We calculate the effective hole mass and volume per atom of 13 crystals of space group Pnma with PBEsol in GPAW, and the following table reports the results.

```
crystal,hole mass (mₑ),volume per atom (Å³)
PbF2,1.64,15.72
BaF2,2.22,17.63
TlPbCl3,0.81,28.29
CsBaI3,1.01,48.16
LuYO3,0.96,13.27
LaLuS3,0.47,23.47
CsCSN,4.16,25.50
CsPbBr3,1.41,36.71
PbCl2,3.31,25.43
BaCl2,1.13,28.38
SrF2,2.13,14.52
TlPbBr3,0.65,32.03
K2Te3,1.18,36.10
```

For the volume per atom, CsBaI3 marks the upper end of the table at 48.16 Å³, and LuYO3 marks the lower end at 13.27 Å³. The data reveal no systematic link between the effective hole mass and the volume per atom. Averaged over the 3 crystals that contain fluorine, the volume per atom is 15.96 Å³. For the rest of the table it is 29.73 Å³.